Calculations with PBEsol in GPAW gave the ionisation energy and electron affinity of 15 films with (11-20) faces shown in the table.

| crystal | crystal structure | film | ionisation energy (eV) | electron affinity (eV) |
|---|---|---|---|---|
| SrAl2Si2(11-20) | P-3m1 | 12.5 Å | 3.551 | 3.52 |
| CaAl2Si2(11-20) | – | 8 Å, Ca at the surface | 3.917 | 3.57 |
| VAlC2(11-20) | R3m | 4.9 Å | 4.064 | 4.03 |
| SiGe2C(11-20) | P3m1 | 8.7 Å | 4.523 | 4.47 |
| SiGe(11-20) | wurtzite | 9.8 Å, H-capped | 4.582 | 3.33 |
| Si2GeC(11-20) | P3m1 | 6.9 Å | 4.633 | 4.50 |
| GaInBi2(11-20) | P3m1 | 4.6 Å | 4.650 | 3.56 |
| GeSn(11-20) | P3m1 | 6.5 Å, H-capped | 4.663 | 3.77 |
| Si2Sn(11-20) | P3m1 | 6.2 Å, H-capped | 4.754 | 3.36 |
| GaAlAs2(11-20) | P3m1 | 6.0 Å | 5.409 | 4.59 |
| Li2Ga2TeS3(11-20) | – | 8 Å, Te at the surface | 5.618 | 3.99 |
| HgCdSe2(11-20) | P3m1 | 6.5 Å | 5.693 | 4.30 |
| Mg3HgTe3S(11-20) | P3m1 | 4.5 Å | 5.699 | 3.27 |
| Be2CdHgS4(11-20) | P3m1 | 5.6 Å | 5.965 | 3.90 |
| CdZnS2(11-20) | – | 8 Å, S at the surface | 6.203 | 4.03 |

Electron affinity and ionisation energy show no clear relation in this table.